Calculated Poisson's ratio and minimum optical phonon frequency of crystals that contain magnesium

Below are the Poisson's ratio and minimum optical phonon frequency of 9 crystals that contain magnesium. All values come from calculations with LDA in VASP 6.6.1.

| crystal | Poisson's ratio | min. optical phonon at Γ (cm⁻¹) |
|---|---|---|
| Mg4HgO5 (Immm) | 0.29 | -84.44 |
| Mg2Ni (I4/mcm) | 0.30 | -55.19 |
| Mg2CdHg2S5 (I-4m2) | 0.38 | 26.76 |
| MgO (P4_2/mnm) | 0.36 | 103.74 |
| Li2MgPb (Heusler) | 0.25 | 136.71 |
| Mg4ZnO5 (Immm) | 0.23 | 146.37 |
| CaMg4O5 (Immm) | 0.21 | 154.03 |
| Mg2Sn (antifluorite) | 0.24 | 196.36 |
| LiMgN (half-Heusler) | 0.18 | 466.35 |

At 0.38, the Poisson's ratio of Mg2CdHg2S5 is the highest in the set. That of LiMgN, 0.18, is the lowest. Where the minimum optical phonon frequency is higher, the Poisson's ratio is usually lower. With a minimum optical phonon frequency of 26.76 cm⁻¹, Mg2CdHg2S5 exceeds Mg4HgO5 (-84.44 cm⁻¹) in this respect, yet the Poisson's ratio of Mg2CdHg2S5, 0.38, is higher than that of Mg4HgO5, 0.29.

Where the table lists a negative phonon frequency, this should be read as an imaginary frequency. It follows that the structure is not stable in this particular form.